# Point defects in crystals that contain bromine: maximum shift of a host atom and maximum atomic spin moment

Values of maximum shift of a host atom and maximum atomic spin moment for 12 point defects in crystals that contain bromine. They were calculated in GPAW 26.7.0 with PBEsol.

| crystal | crystal structure | defect | max. shift of a host atom (Å) | max. spin moment of an atom (μB) |
|---|---|---|---|---|
| CsK3IBr3 | Pm-3m | Cs vacancy, cell of 31 atoms | 0.079 | 0.079 |
| CaBr2 | P4_2/mnm | Cu interstitial, cell of 25 atoms | 0.207 | 0.183 |
| Sr2H2BrCl | P4mm | H vacancy, cell of 23 atoms | 0.033 | 0.041 |
| CsBr | CsCl type | Br interstitial, cell of 33 atoms | 0.772 | 0.303 |
| BaIBr | – | Br vacancy, sheet, cell of 35 atoms | 0.089 | 0.023 |
| LiBr | wurtzite | Br vacancy, cell of 35 atoms | 0.189 | 0.022 |
| Li2IBr | P3m1 | Br vacancy, cell of 35 atoms | 0.261 | 0.029 |
| RbBr | rock salt | Br interstitial, cell of 33 atoms | 0.340 | 0.277 |
| Sr3AsBr3 | Pm-3m | Br-on-As antisite, cell of 28 atoms | 0.145 | 0.000 |
| Li5BrCl4 | Immm | Cl interstitial, cell of 31 atoms | 1.266 | 0.213 |
| K2BrCl | P4/mmm | Br vacancy, cell of 31 atoms | 0.037 | 0.008 |
| Cs6BrCl5 | Cmmm | Cl vacancy (site 1 of 3), cell of 23 atoms | 0.028 | 0.006 |

The maximum shift of a host atom of the Cl interstitial in Li5BrCl4 is 1.266 Å, the largest here. The maximum shift of a host atom of the Cl vacancy in Cs6BrCl5 is 0.028 Å, the smallest here. A larger maximum atomic spin moment mostly goes with a larger maximum shift of a host atom in this table. The H vacancy in Sr2H2BrCl goes against this: its maximum atomic spin moment is larger than that of the Br-on-As antisite in Sr3AsBr3 (0.041 μB against 0.000 μB), yet its maximum shift of a host atom is smaller (0.033 Å against 0.145 Å). The Cs vacancy in CsK3IBr3 against the Br vacancy in LiBr is likewise an exception. Maximum atomic spin moment: 0.079 μB for the Cs vacancy in CsK3IBr3, 0.022 μB for the Br vacancy in LiBr. Maximum shift of a host atom: 0.079 Å for the Cs vacancy in CsK3IBr3, 0.189 Å for the Br vacancy in LiBr. So the Cs vacancy in CsK3IBr3 has the larger maximum atomic spin moment but the smaller maximum shift of a host atom. The mean maximum shift of a host atom is 0.572 Å over the 3 crystals that contain lithium. Over the others it is 0.192 Å.